**Minimum direct gap and formation energy of crystals that contain beryllium**

This table lists the minimum direct gap and formation energy of 6 crystals that contain beryllium. The values were calculated with HSE06 in VASP. The mean atomic mass follows from the formula alone. No calculation was needed for it.

| crystal | minimum direct gap (eV) | mean atomic mass (u) | formation energy (eV/atom) |
|---|---|---|---|
| BeS (P4_2/mnm) | 4.94 | 20.5 | -1.121 |
| BeGeN2 (I-42d) | 4.55 | 27.4 | -0.734 |
| Zn3Be2Se4S (R3m) | 3.12 | 56.2 | -0.851 |
| ZnBeSe2 (Pmc2_1) | 3.44 | 58.1 | -0.879 |
| Zn4BeTe2Se3 (Imm2) | 2.14 | 76.3 | -0.724 |
| ZnBeTe2 (I-42d) | 2.86 | 82.4 | -0.542 |

The minimum direct gap ranges from 2.14 eV for Zn4BeTe2Se3 to 4.94 eV for BeS. Most crystals with a higher mean atomic mass show a smaller minimum direct gap. This does not have to hold for every pair. The trend does not hold for ZnBeSe2 and Zn3Be2Se4S. ZnBeSe2 has a mean atomic mass of 58.1 u, while Zn3Be2Se4S has 56.2 u. However, ZnBeSe2 has a minimum direct gap of 3.44 eV, which is larger than the 3.12 eV of Zn3Be2Se4S. The 3 crystals that contain selenium have a mean minimum direct gap of 2.90 eV. The other crystals have a mean minimum direct gap of 4.12 eV.